## Table of band gap on the k-point mesh and volume per atom for crystals that contain cadmium

Listed below are 9 crystals that contain cadmium with their band gap on the k-point mesh and volume per atom. These are calculated values, obtained with PBE+U in VASP. Gaps under 0.1 eV are given as zero. The column for mean atomic mass requires no calculation, since it follows from the formula.

```
crystal     structure  gap on the k-point mesh (eV)  mean atomic mass (u)  volume per atom (Å³)
V4Mn3CdO12       C2/m                           0.7                  33.6                 10.72
CdNiF4         I4/mcm                           3.2                  41.2                 12.69
MnCrCd2O5        Ima2                           0.0                  45.7                 12.85
Cd4CoO5          C2/m                           0.0                  58.9                 12.87
NaCdFeF6         P321                           3.8                  33.9                 14.21
CdCo2O3        P2_1/m                           0.5                  46.4                 15.27
TlCdFeF6        P-31c                           2.7                  54.1                 15.76
V2CdF12         I-42d                           3.2                  29.5                 17.04
Eu2CdSi3         Fddd                           0.0                  83.4                 24.02
```

Taking separately the 4 crystals that contain fluorine, I find a mean band gap on the k-point mesh of 3.2 eV, compared with 0.2 eV for the other crystals. The band gap on the k-point mesh and the mean atomic mass tend to move in opposite directions: crystals with a larger band gap on the k-point mesh mostly show a lower mean atomic mass. An exception can be seen in CdNiF4, whose band gap on the k-point mesh (3.2 eV) is larger than that of V4Mn3CdO12 (0.7 eV), while its mean atomic mass (41.2 u) is higher than that of V4Mn3CdO12 (33.6 u). I should add that these calculations say nothing about whether every one of these crystals can be made. Some are known only on paper.